Using PET-OMAD-S in UPET, we calculate the outward shift of the neighbours and maximum shift of a host atom for each of 11 point defects in crystals that contain cadmium. The table shows the values.

```
crystal     crystal structure                                                                                    defect  mean outward shift of neighbours (Å)  max. shift of a host atom (Å)
CdAg3                P6_3/mmc                                                              Ag vacancy, cell of 23 atoms                                 -0.03                           0.09
Cd3Hg3Te5S                 Cm                                         Te-on-Hg antisite (site 1 of 3), cell of 36 atoms                                  0.13                           0.64
Zn5Cd                   P-6m2                                                Zn vacancy (site 2 of 3), cell of 23 atoms                                 -0.07                           0.16
CdSnTeSe                  R3m                                                       Sn-on-Se antisite, cell of 28 atoms                                  0.05                           0.16
Cd2SeS                   R-3m                                                              Se vacancy, cell of 27 atoms                                  0.18                           0.19
MgCdSeS                   R3m                                                        S-on-Se antisite, cell of 28 atoms                                 -0.09                           0.10
Cd4TeSe2S                  Pm  Te-on-Se antisite (site 2 of 2), −1% biaxial strain in the (001) plane, cell of 32 atoms                                  0.14                           0.15
ScCd3                P6_3/mmc                                                              Sc vacancy, cell of 23 atoms                                 -0.06                           0.10
Cd3Te2Se                   Pm                                         Te-on-Se antisite (site 2 of 2), cell of 24 atoms                                  0.12                           0.13
Mg3CdCu8                P-4m2                              Cu-on-Mg antisite (next to 12 Cu and 4 Mg), cell of 24 atoms                                 -0.04                           0.12
CdAs2                  I4_122                                                       Cd-on-As antisite, cell of 24 atoms                                  0.27                           0.42
```

Sorting the rows by maximum shift of a host atom shows that the outward shift of the neighbours mostly grows along with it, so a larger maximum shift of a host atom tends to mean a larger outward shift of the neighbours. The Zn vacancy in Zn5Cd and the Ag vacancy in CdAg3 go against this tendency: the Zn vacancy in Zn5Cd has the larger maximum shift of a host atom (0.16 Å against 0.09 Å), yet its outward shift of the neighbours is smaller, -0.07 Å against -0.03 Å. The outward shift of the neighbours ranges from -0.09 Å for the S-on-Se antisite in MgCdSeS to 0.27 Å for the Cd-on-As antisite in CdAs2.